## Crystals of three elements: band gap and formation energy

Quantum ESPRESSO calculations with PBEsol gave the band gap and formation energy of the 8 crystals of three elements set out in the table. Band gaps calculated with PBEsol are usually smaller than measured ones.

```
crystal	structure	band gap (eV)	formation energy (eV/atom)
Ti3AlN	Pm-3m	0.0	-1.06
MoPO5	P4/n	0.6	-2.10
Al6GaAs7	I-4m2	1.3	-0.42
Al7Sb2As5	R3m	0.4	-0.32
Cs2BrF	P4/mbm	4.0	-2.24
Ta2W2Mo	Fmm2	0.0	-0.05
ScTi6Nb	P-6m2	0.0	0.06
ZnSnO3	I4/mcm	0.5	-1.26
```

By and large, the band gap falls as the formation energy rises. Crystals whose formation energy is higher tend to have a band gap that is smaller. Al6GaAs7 goes against this: its formation energy is higher than that of ZnSnO3 (-0.42 eV/atom against -1.26 eV/atom), yet its band gap is larger (1.3 eV against 0.5 eV).